**Computed volume per atom and longitudinal speed of sound for a set of crystals that contain silicon**

For 8 crystals that contain silicon, we report the volume per atom and longitudinal speed of sound as obtained from calculations with PET-OMAD-S, run in UPET. The mean atomic mass is included for reference and comes from the formula, not from the calculations.

```
crystal           volume per atom (Å³)  longitudinal speed of sound (km/s)  mean atomic mass (u)
LaYRu4Si4 (Cmmm)                16.765                                5.60                    74
CdSiAs2 (Aem2)                  23.950                                4.43                    73
TaSi2 (P6_222)                  14.311                                6.17                    79
ZnSiN2 (R-3m)                    8.510                                8.42                    30
Pt8Si5Ge3 (Pm)                  15.354                                4.43                   120
Pt6SiGeSn (P-6)                 15.586                                3.74                   154
BaSi2 (P6/mmm)                  24.409                                4.04                    64
HfMoSi4 (Cmme)                  14.552                                6.23                    64
```

Of all entries, ZnSiN2 has the highest longitudinal speed of sound, at 8.42 km/s, while Pt6SiGeSn has the lowest longitudinal speed of sound, at 3.74 km/s. A higher longitudinal speed of sound mostly goes together with a smaller volume per atom in this set, with some exceptions. One departure from this trend is CdSiAs2: its longitudinal speed of sound of 4.43 km/s is higher than that of Pt6SiGeSn (3.74 km/s), yet its volume per atom, 23.950 Å³, is larger than the 15.586 Å³ of Pt6SiGeSn.